Here are 15 crystals of four elements together with their maximum atomic spin moment and band gap on the k-point mesh. These values are calculated, not measured: the method is r2SCAN, and the program is VASP. All crystal structures were first relaxed with PBE+U, and the calculations were then done on those structures. Gaps under 0.1 eV are given as zero. The mean atomic mass needs no calculation of the electronic structure. The formula is enough to give it.

| crystal | mean atomic mass (u) | max. spin moment of an atom (μB) | gap on the k-point mesh (eV) |
|---|---|---|---|
| V2FeCuO6 (R3) | 32 | 4.0 | 0.00 |
| NaMn2SbO6 (P4mm) | 35 | 2.9 | 0.00 |
| K2LiNiF6 (Fm-3m) | 26 | 2.1 | 0.00 |
| MnCuSe2O6 (P2_1/c) | 37 | 4.5 | 0.28 |
| CaMn4Fe3O12 (R-3) | 31 | 4.0 | 0.00 |
| Li8VO5F (P6_3) | 14 | 1.8 | 1.49 |
| YMn3Cr4O12 (Im-3) | 33 | 3.9 | 1.19 |
| NaV2CrO7 (P2/c) | 26 | 2.8 | 1.48 |
| V2TlAgO6 (C2/c) | 51 | 0.0 | 2.08 |
| Na2MnSnO4 (Pmn2_1) | 35 | 4.5 | 0.79 |
| CdCoRhO4 (Pnma) | 48 | 0.0 | 0.77 |
| Ba2TaMnO6 (I4/mmm) | 61 | 3.7 | 0.00 |
| V2Al2Fe2O9 (P2) | 27 | 4.1 | 0.89 |
| La3CrSnO8 (Cmcm) | 55 | 1.0 | 0.22 |
| RbCoNiF6 (Imma) | 35 | 3.2 | 0.00 |

In this set of crystals, knowing the maximum atomic spin moment tells us little about the band gap on the k-point mesh. Splitting the table helps here. The 6 crystals that contain manganese average 3.9 μB in maximum atomic spin moment, while the rest average 2.1 μB.